Calculated maximum gap near the Fermi level, distance to the site's neighbours and substitution energy of point defects in crystals that contain sulfur

Listed here are 11 point defects in crystals that contain sulfur with their maximum gap near the Fermi level, distance to the site's neighbours and substitution energy. The values come from calculations with r2SCAN, run in VASP 6.6.1.

| crystal | crystal structure | defect | max. gap near the Fermi level (eV) | mean distance to neighbours (Å) | substitution energy (eV) |
|---|---|---|---|---|---|
| PtS | P4_2/mmc | Si-doped, cell of 32 atoms | 0.32 | 2.314 | 1.9 |
| BaS2 | C2/c | Te-doped, cell of 24 atoms | 1.69 | 2.447 | 0.8 |
| CaLa2S4 | I-42d | Na-doped, cell of 28 atoms | 2.60 | 3.070 | 3.4 |
| Cd3SeS2 | P3m1 | Cl-doped, cell of 24 atoms | 1.02 | 2.786 | 0.6 |
| Cu2ZnSnS4 | I-42m | Lu-doped, cell of 32 atoms | 0.55 | 2.529 | -3.2 |
| Cd5Te4S | R3m | Se-doped, cell of 30 atoms | 0.71 | 2.671 | -0.4 |
| Zn2Cd3HgS6 | Cm | Mg-doped, cell of 36 atoms | 1.46 | 2.432 | -1.8 |
| CdS2 | Pa-3 | Sb-doped, cell of 24 atoms | 1.07 | 2.410 | 1.5 |
| AlCuTeS | I2_12_12_1 | Si-doped, cell of 32 atoms | 0.47 | 2.492 | 2.6 |
| ZrSeS | Imma | P-doped, cell of 24 atoms | 0.24 | 2.581 | 2.4 |
| ZnS | zinc blende | As-doped, cell of 32 atoms | 2.34 | 2.379 | 2.8 |

- The substitution energy ranges from -3.2 eV for Lu-doped Cu2ZnSnS4 to 3.4 eV for Na-doped CaLa2S4.
- No clear relation between maximum gap near the Fermi level and substitution energy appears in this table.
- Among the 3 crystals that contain zinc, the substitution energy averages -0.7 eV. The remaining crystals average 1.6 eV.

Each defect is neutral, and its energy assumes that atoms are exchanged with the pure elements.